Table of density of states near the Fermi level, mean nearest-neighbour distance and formation energy for crystals of two elements

MS-PBEl calculations in VASP give the density of states near the Fermi level, mean nearest-neighbour distance and formation energy shown below for 10 crystals of two elements.

| crystal | structure | DOS within 0.2 eV of the Fermi level (states/eV per atom) | mean nearest-neighbour distance (Å) | formation energy (eV/atom) |
|---|---|---|---|---|
| NbS | NiAs type | 0.7 | 2.519 | -0.865 |
| Ir3Si2 | P-3m1 | 0.2 | 2.418 | -0.581 |
| AlPd4 | I4/m | 0.6 | 2.713 | -0.549 |
| Pt3Si2 | P-3m1 | 0.4 | 2.460 | -0.511 |
| AlPt4 | I4/m | 1.1 | 2.722 | -0.504 |
| AlNi4 | I4/m | 1.4 | 2.438 | -0.306 |
| Ru3Si2 | P-3m1 | 1.0 | 2.429 | -0.285 |
| In3Au2 | P-3m1 | 0.4 | 2.809 | -0.217 |
| NbMo5 | P4/mmm | 0.6 | 2.735 | -0.061 |
| Co3As | Pm-3n | 0.7 | 2.333 | 0.017 |

Sorting by the formation energy gives no clear trend in the density of states near the Fermi level. Of all entries, Co3As has the highest formation energy, at 0.017 eV/atom, and NbS the lowest, at -0.865 eV/atom. The formation energy is not monotonic down the group (AlNi4 -0.306 eV/atom, AlPd4 -0.549 eV/atom, AlPt4 -0.504 eV/atom). With almost equal formation energies of -0.511 eV/atom and -0.504 eV/atom, Pt3Si2 and AlPt4 still differ clearly in density of states near the Fermi level: 0.4 states/eV per atom against 1.1 states/eV per atom.